For this part of the report we calculated the outward shift of the neighbours and maximum shift of a host atom of 8 tin vacancies using r2SCAN+D3(BJ)-ATM in the unnamed code, and the results are collected in the table.

| crystal | crystal structure | defect | mean outward shift of neighbours (Å) | max. shift of a host atom (Å) |
|---|---|---|---|---|
| Ba2TiSnO6 | Fm-3m | Sn vacancy, cell of 39 atoms | 0.114 | 0.11 |
| Sn | diamond | Sn vacancy, cell of 31 atoms | -0.504 | 0.50 |
| GeSnO4 | Cmmm | Sn vacancy, cell of 23 atoms | 0.042 | 0.14 |
| InAg6Sn | Pmm2 | Sn vacancy, cell of 31 atoms | -0.070 | 0.14 |
| CuSn | NiAs type | Sn vacancy, cell of 31 atoms | 0.045 | 0.09 |
| SiGeSn2O8 | P2 | Sn vacancy (site 1 of 2), cell of 47 atoms | 0.024 | 0.15 |
| ZnSn3O4 | P-1 | Sn vacancy (site 3 of 3), cell of 31 atoms | 0.190 | 0.68 |
| SnSiO4 | C222_1 | Sn vacancy, cell of 23 atoms | 0.247 | 0.77 |

Looking at the outward shift of the neighbours, the two ends are the Sn vacancy in SnSiO4 (0.247 Å) and the Sn vacancy in Sn (-0.504 Å). For these crystals, the maximum shift of a host atom does not follow the outward shift of the neighbours in any obvious way. The 5 crystals that contain oxygen have a mean outward shift of the neighbours of 0.123 Å, compared with -0.176 Å for the others.